## Longitudinal speed of sound and bulk modulus of crystals of space group Pmn2_1: calculated values

This table contains 14 crystals of space group Pmn2_1. Their longitudinal speed of sound and bulk modulus were computed in UPET 0.3.1 with PET-MAD-S 1.6.

```
crystal	longitudinal speed of sound (km/s)	bulk modulus (GPa)
Nb4CN3	8.0	266.77
GaAlN2	8.6	194.31
OsSbP	5.4	148.48
TiPdSi2	5.8	139.49
Hf2SiC	5.0	136.54
Ag2PdSn	3.7	102.01
GaAlP2	6.7	80.71
Ag2SiSn	3.4	69.99
GaAlAs2	5.2	67.24
CdHgS2	3.5	57.32
InCuSe2	3.8	55.70
Ag3PSe4	3.2	40.95
Al2SeS	4.8	38.09
CsPbIBr2	2.1	13.94
```

- The lowest bulk modulus was calculated for CsPbIBr2 and the highest for Nb4CN3, with values of 13.94 GPa and 266.77 GPa respectively.
- Where the bulk modulus is higher, the longitudinal speed of sound is mostly higher too.
- An exception is found in Ag2SiSn and Al2SeS: the bulk modulus of Ag2SiSn is higher (69.99 GPa against 38.09 GPa), yet its longitudinal speed of sound is lower (3.4 km/s against 4.8 km/s).
- A steady fall of the bulk modulus is found down the group in the series GaAlN2 194.31 GPa, GaAlP2 80.71 GPa, GaAlAs2 67.24 GPa.
- For the 3 entries that contain selenium, the mean bulk modulus comes to 44.91 GPa. The other entries give a mean of 116.07 GPa.